Table of mean nearest-neighbour distance and density for crystals of space group P-3m1

The table below lists the mean nearest-neighbour distance and density of 13 crystals of space group P-3m1, calculated with PBE+D3(BJ) in VASP. The column with the mean atomic mass is derived from the formula, not from the calculated results.

```
crystal     mean nearest-neighbour distance (Å)  mean atomic mass (u)  density (g/cm³)
SbTe                                       3.02                 124.7             6.66
Li2VF6                                     1.80                  19.9             2.20
Ta4MoS8                                    2.46                  82.8             7.99
TaAsCl                                     2.60                  97.1             8.59
TiS2                                       2.41                  37.3             3.46
TaNbTe4                                    2.79                 130.7             8.54
HfSn3Se8                                   2.70                  97.2             6.36
AlB2Sb3                                    2.18                  69.0             5.60
TaAsBr                                     2.63                 111.9             9.19
Na2ZnSiSe4                                 2.58                  56.9             3.91
ReSnSe4                                    2.64                 103.5             7.73
LiInI4                                     2.98                 104.9             5.42
Pt3Sn2Se10                                 2.61                 107.5             8.12
```

On the whole, mean atomic mass increases along with mean nearest-neighbour distance: where the mean nearest-neighbour distance is larger, the mean atomic mass is usually higher too. Exceptions exist, such as HfSn3Se8 compared with Pt3Sn2Se10. The mean nearest-neighbour distance of HfSn3Se8 (2.70 Å) is larger than that of Pt3Sn2Se10 (2.61 Å), but its mean atomic mass (97.2 u) is lower than 107.5 u. Na2ZnSiSe4 and Pt3Sn2Se10 have almost the same mean nearest-neighbour distance (2.58 Å and 2.61 Å), but clearly differ in mean atomic mass (56.9 u and 107.5 u).